## The lattice parameter a, formation energy and basal-plane product of resistivity and mean free path of crystals of space group I-4m2 that contain ruthenium

For 8 crystals of space group I-4m2 that contain ruthenium, we calculated the lattice parameter a, formation energy and basal-plane product of resistivity and mean free path with PBEsol, using VASP, and gathered the results in the table.

\begin{tabular}{lrrr}
\hline
crystal & a (Å) & formation energy (eV/atom) & basal-plane product of resistivity and mean free path (×10⁻¹⁶ Ω m²) \\
\hline
ZrPtRuSi2 & 3.94 & -0.92 & 16.2 \\
TiPtRuSi2 & 3.90 & -0.67 & 15.3 \\
HfPdRuSi2 & 3.90 & -0.75 & 16.2 \\
HfNiRuSi2 & 3.78 & -0.78 & 15.9 \\
TiGaAgRu & 3.76 & -0.24 & 9.7 \\
Cu2AgRu & 3.74 & 0.46 & 13.7 \\
TiAlAgRu & 3.73 & -0.28 & 9.7 \\
AlCoNiRu & 3.61 & -0.17 & 7.2 \\
\hline
\end{tabular}

Here lattice parameter a and basal-plane product of resistivity and mean free path go hand in hand. Where the lattice parameter a is larger, the basal-plane product of resistivity and mean free path is usually larger too. The trend does not hold for TiPtRuSi2 and HfNiRuSi2. With 3.90 Å against 3.78 Å, TiPtRuSi2 is the one whose lattice parameter a is larger, but its basal-plane product of resistivity and mean free path is smaller (15.3 ×10⁻¹⁶ Ω m² against 15.9 ×10⁻¹⁶ Ω m²). The lattice parameter a barely differs between Cu2AgRu (3.74 Å) and TiAlAgRu (3.73 Å), but the basal-plane product of resistivity and mean free path clearly does, at 13.7 ×10⁻¹⁶ Ω m² and 9.7 ×10⁻¹⁶ Ω m².